## Calculated formation energy, mean nearest-neighbour distance, band gap and density of crystals that contain sulfur

This entry collects formation energy, mean nearest-neighbour distance, band gap and density for 6 crystals that contain sulfur. The values come from PBE calculations carried out in Quantum ESPRESSO.

| crystal | formation energy (eV/atom) | mean nearest-neighbour distance (Å) | band gap (eV) | density (g/cm³) |
|---|---|---|---|---|
| Cs2Al2SO3 (R-3m) | −2.1923 | 2.26 | 3.48 | 3.954 |
| Ni4GeS8 (F-43m) | −0.2342 | 2.28 | 0.00 | 4.085 |
| In2CuAgSe2S2 (P-4) | −0.4401 | 2.45 | 0.00 | 5.142 |
| Cd3WS6 (Fm-3m) | 0.1507 | 2.60 | 0.00 | 4.966 |
| Pb5TeS4 (C2/m) | −0.5056 | 2.99 | 0.57 | 7.500 |
| Pb2SeS (P4/mmm) | −0.5561 | 3.06 | 0.37 | 7.622 |

There is a broad tendency for the formation energy to fall as the band gap rises, with some exceptions. Pb5TeS4 does not follow this pattern: its band gap is larger than that of Pb2SeS (0.57 eV against 0.37 eV), yet its formation energy is higher (−0.5056 eV/atom against −0.5561 eV/atom). Measured volumes are generally a little smaller than those from PBE, so measured densities tend to be slightly higher.